**Calculated surface energy and mean nearest-neighbour distance for films with (010) faces that contain tungsten**

The 12 films with (010) faces that contain tungsten in this table are compared by surface energy and mean nearest-neighbour distance. The calculations used PET-OMat-S and were run in UPET 0.3.1.

| crystal | crystal structure | film | surface energy (J/m²) | mean nearest-neighbour distance (Å) |
|---|---|---|---|---|
| NbW2SiGe5(010) | Cm | 7.0 Å | 1.542 | 2.633 |
| WMoC(010) | P2_12_12 | 5.2 Å | 2.970 | 2.057 |
| IrWO5(010) | Amm2 | 5.9 Å | 0.804 | 1.913 |
| VCo2WSi2(010) | Pmc2_1 | 13.6 Å | 2.763 | 2.339 |
| AgW3(010) | Immm | 4.4 Å | 2.015 | 2.583 |
| TaWMo(010) | Fmm2 | 11.5 Å | 2.803 | 2.725 |
| TaW3(010) | Cmmm | 6.8 Å | 3.048 | 2.726 |
| W3Mo2(010) | Fmmm | 4.5 Å | 2.878 | 2.586 |
| W3Si5Ge(010) | Fmm2 | 20.7 Å | 2.036 | 2.577 |
| Ta2W2Mo(010) | Cm | 9.0 Å | 2.818 | 2.682 |
| IrWO4(010) | Cmmm | 13.4 Å | 1.195 | 2.004 |
| AlWMo2N4(010) | Cm | 4.6 Å | 1.225 | 1.916 |

In most of the table, where the mean nearest-neighbour distance is larger, the surface energy is higher as well. Compare NbW2SiGe5(010) (mean nearest-neighbour distance 2.633 Å, surface energy 1.542 J/m²) with WMoC(010) (mean nearest-neighbour distance 2.057 Å, surface energy 2.970 J/m²). The mean nearest-neighbour distance is larger for NbW2SiGe5(010), but the surface energy is lower, contrary to the tendency. The mean nearest-neighbour distance ranges from 1.913 Å for IrWO5(010) to 2.726 Å for TaW3(010).